The table lists substitution energy, change in volume per atom and distance to the site's neighbours for 19 tantalum-doped crystals. All values were calculated with MACE-MPA-0+D3(BJ) in MACE.

```
crystal     crystal structure                                                                defect  substitution energy (eV)  change in volume (%)  mean distance to neighbours (Å)
HfSnO4                   Cmmm   Ta-doped, −0.8% biaxial strain in the (010) plane, cell of 24 atoms                       2.0                −0.519                           1.9969
ZrHf3O8                 P-4m2                                            Ta-doped, cell of 48 atoms                       1.7                −0.173                           1.9332
ZrHf2Se6                P-3m1                                            Ta-doped, cell of 36 atoms                       1.6                −1.212                           2.6115
ZrHfO4                   Pmmn                                            Ta-doped, cell of 48 atoms                       1.2                −0.443                           1.9564
BaSrZr2O6               I-42m                                            Ta-doped, cell of 40 atoms                       1.1                −0.977                           2.0217
SrTiO3                 P4/mmm  Ta-doped, −0.75% biaxial strain in the (001) plane, cell of 40 atoms                       0.3                 0.773                           1.9677
Mo4Te3S5                 P3m1                                            Ta-doped, cell of 48 atoms                       0.1                 0.058                           2.7471
WMo3S8                   Pmm2                                            Ta-doped, cell of 24 atoms                      −0.4                 0.166                           2.4365
W2MoS6                     Cm                                            Ta-doped, cell of 36 atoms                      −0.5                −0.022                           2.4399
WMoSeS3                  P3m1                                            Ta-doped, cell of 36 atoms                      −0.7                 0.276                           2.5028
WMoTeSe3                 P3m1                                            Ta-doped, cell of 24 atoms                      −0.7                 0.900                           2.6730
W4Se7S                   P3m1                                            Ta-doped, cell of 36 atoms                      −0.9                 0.480                           2.5149
W4Te3S5                    Cm                                            Ta-doped, cell of 24 atoms                      −1.1                 0.610                           2.5035
W2TeSe3                  P3m1                                            Ta-doped, cell of 24 atoms                      −1.1                 0.908                           2.5830
LiNbZnO4               P4_122                                            Ta-doped, cell of 28 atoms                      −1.1                −0.079                           2.0136
Ba3SrNb2O9              P-3m1                                            Ta-doped, cell of 30 atoms                      −1.2                −0.441                           1.9168
Ti2Sn2SeS7               P3m1                                            Ta-doped, cell of 36 atoms                      −1.3                −0.103                           2.4647
PtSnS4                   P3m1                                            Ta-doped, cell of 36 atoms                      −1.3                −0.197                           2.4710
SnS2                CdI2 type                                            Ta-doped, cell of 27 atoms                      −1.5                −0.711                           2.4767
```

In this table, distance to the site's neighbours and substitution energy show no clear relation. Compare Ta-doped ZrHf2Se6 and Ta-doped W2TeSe3. The distance to the site's neighbours is almost equal (2.6115 Å, 2.5830 Å). The substitution energy is not (1.6 eV, −1.1 eV). All defects here are neutral. The energies refer to exchanging atoms with the pure elements.